This table lists the Fermi velocity and mean nearest-neighbour distance of 10 crystals of two elements, which I calculated with PBEsol in GPAW.

```
crystal             mean Fermi velocity (×10⁵ m/s)  mean nearest-neighbour distance (Å)
AgSn2 (I4/mmm)                                 9.8                                 3.01
CaAg3 (I4/mmm)                                 8.2                                 3.01
HgTe (rock salt)                               8.5                                 3.00
AlCd (R-3m)                                   13.9                                 2.96
LuRu (CsCl type)                               4.7                                 2.85
AlAg (P4/nmm)                                  9.7                                 2.72
NiPt3 (Cu3Au type)                             3.0                                 2.71
NbGe (rock salt)                               4.9                                 2.60
ZnS (rock salt)                                3.7                                 2.51
CoP (rock salt)                                4.4                                 2.29
```

On the whole, a higher Fermi velocity goes with a larger mean nearest-neighbour distance in this table. This does not hold for AlCd and CaAg3: AlCd has the higher Fermi velocity of the two, 13.9 ×10⁵ m/s against 8.2 ×10⁵ m/s, and still the smaller mean nearest-neighbour distance, 2.96 Å against 3.01 Å. CoP is a further exception when compared with NiPt3. Its Fermi velocity of 4.4 ×10⁵ m/s is higher than the 3.0 ×10⁵ m/s of NiPt3, and still its mean nearest-neighbour distance of 2.29 Å is smaller than the 2.71 Å of NiPt3.